Each row holds one of 12 films with (10-10) faces, together with its minimum direct gap and electron affinity. The values come from PBEsol calculations run in Quantum ESPRESSO.

```
crystal         crystal structure                     film  minimum direct gap (eV)  electron affinity (eV)
HgS(10-10)               wurtzite                   10.8 Å                    0.406                    5.08
LiNbS2(10-10)            P6_3/mmc                    5.8 Å                    0.273                    4.52
ZnS(10-10)                 P6_3mc                    4.4 Å                    0.773                    4.17
MgPb3S4(10-10)               R-3m                    3.5 Å                    0.228                    4.16
Ga3As2P(10-10)                  –   10 Å, P at the surface                    1.107                    4.12
Mg2ZnO3(10-10)                  –  10 Å, Mg at the surface                    0.168                    3.86
InP(10-10)               wurtzite                    3.6 Å                    1.729                    3.57
ZnTe(10-10)                     –  11 Å, Te at the surface                    1.677                    3.48
Ge(10-10)                P6_3/mmc          3.5 Å, H-capped                    1.399                    3.41
AlN(10-10)                      –   8 Å, Al at the surface                    2.657                    3.12
SiC(10-10)               wurtzite          8.0 Å, H-capped                    3.070                    2.16
Li2HfF6(10-10)              P-31m                   17.2 Å                    7.675                    1.18
```

A larger electron affinity usually comes with a smaller minimum direct gap in this table, with some exceptions. Against this tendency, HgS(10-10) has a larger electron affinity than Mg2ZnO3(10-10) (5.08 eV against 3.86 eV) but a larger minimum direct gap (0.406 eV against 0.168 eV). InP(10-10) and Ge(10-10) form a further exception. The electron affinity of InP(10-10), 3.57 eV, is larger than the 3.41 eV of Ge(10-10), whereas the minimum direct gap of InP(10-10), 1.729 eV, is larger than the 1.399 eV of Ge(10-10). The 4 crystals that contain sulfur have a mean electron affinity of 4.48 eV. For the others, the mean is 3.11 eV. At the top end of the electron affinity range stands HgS(10-10) with 5.08 eV. The bottom end is Li2HfF6(10-10) with 1.18 eV.